Crystals that contain cobalt: calculated degree of spin polarisation near the Fermi level, density of states near the Fermi level and net spin moment per atom

For each of 9 crystals that contain cobalt, we calculated the degree of spin polarisation near the Fermi level, density of states near the Fermi level and net spin moment per atom with PBE, using GPAW.

```
crystal    structure  degree of spin polarisation (%)  DOS within 0.2 eV of the Fermi level (states/eV per atom)  net moment per atom (μB)
TiCo3         I4/mmm                             68.3                                                       1.25                      0.77
MnFeCo5Pt       Pmmm                             37.7                                                       1.21                      1.75
Co3Ir           Pmm2                             18.3                                                       1.10                      1.28
CoRu4          P-3m1                             10.5                                                       0.93                      0.29
MnCoTeSe        P3m1                             37.8                                                       0.88                      1.33
MnCoAs2       Pmn2_1                             63.3                                                       0.83                      0.30
TiCoGe         P-62m                             13.1                                                       0.79                      0.09
CoCu2          P-3m1                             55.9                                                       0.76                      0.52
ZrCo2SnH6       Amm2                              3.8                                                       0.46                      0.05
```

Where the net spin moment per atom is larger, the density of states near the Fermi level is usually higher too. MnCoTeSe goes against the trend when set beside TiCo3. Its net spin moment per atom is larger, 1.33 μB against 0.77 μB, while its density of states near the Fermi level is lower, 0.88 states/eV per atom against 1.25 states/eV per atom. CoCu2 and CoRu4 also go against the tendency: CoCu2 has the larger net spin moment per atom (0.52 μB against 0.29 μB), yet its density of states near the Fermi level is lower than that of CoRu4 (0.76 states/eV per atom against 0.93 states/eV per atom).

These results say nothing about whether each crystal can be made, and some of them exist only on paper.